**Table of Poisson's ratio and elastic constant C13 for crystals of space group P4/mmm**

This table collects the calculated Poisson's ratio and elastic constant C13 of 8 crystals of space group P4/mmm. All values come from PET-OMAD-S calculations carried out in UPET.

```
crystal,Poisson's ratio,C13 (GPa)
PdPt,0.391,209
Ti2NbRu3,0.324,171
TaPt,0.281,166
TiGa,0.272,87
CsAu4Se3,0.387,37
Cd2Sn2TeSe3,0.305,24
CaPbS2,0.267,17
Ca6BiPCl6,0.236,12
```

The Poisson's ratio ranges from 0.236 for Ca6BiPCl6 to 0.391 for PdPt. Crystals with a higher Poisson's ratio tend to have a higher elastic constant C13 as well. CsAu4Se3 is an exception: its Poisson's ratio is higher than that of TaPt (0.387 against 0.281), yet its elastic constant C13 is lower (37 GPa against 166 GPa). Cd2Sn2TeSe3 and TiGa likewise break the trend. The Poisson's ratio of Cd2Sn2TeSe3 is higher, at 0.305 compared with 0.272, whereas its elastic constant C13 is lower: 24 GPa against 87 GPa for TiGa. With Poisson's ratios of 0.391 and 0.387, PdPt and CsAu4Se3 are hardly distinguishable by Poisson's ratio, yet the elastic constant C13 is 209 GPa for the one and 37 GPa for the other.